### Computed distance to the site's neighbours and change in volume per atom across point defects in crystals that contain silicon

The table lists distance to the site's neighbours and change in volume per atom for 10 point defects in crystals that contain silicon, calculated with PBEsol in VASP.

```
crystal,crystal structure,defect,mean distance to neighbours (Å),change in volume (%)
Si5Sn,P3m1,"B-doped, cell of 24 atoms",2.102,-4.05
TiSi4C5,R3m,20% N,1.930,-2.08
ZrPtSi,Pnma,12.5% Ir,2.459,-0.24
Zr2CoNiSi4,Pm,12.5% Hf,2.978,-0.08
LaAlSi,I4_1md,"Ge-doped, cell of 30 atoms",2.475,0.24
PdPtSi2,Pmc2_1,"6.25% As, +2.4% biaxial strain in the (010) plane",2.680,0.46
Si7Ge,P-43m,"Sb-doped, cell of 32 atoms",2.573,1.12
Si3Ge3N8,P-6,12.5% C,1.845,2.91
Co2NiSi6,P-3m1,16.7% As,2.349,3.52
TiSi,Pnma,25% Sb,2.745,9.04
```

In this set, changes in volume per atom do not follow distances to the site's neighbours in any clear way.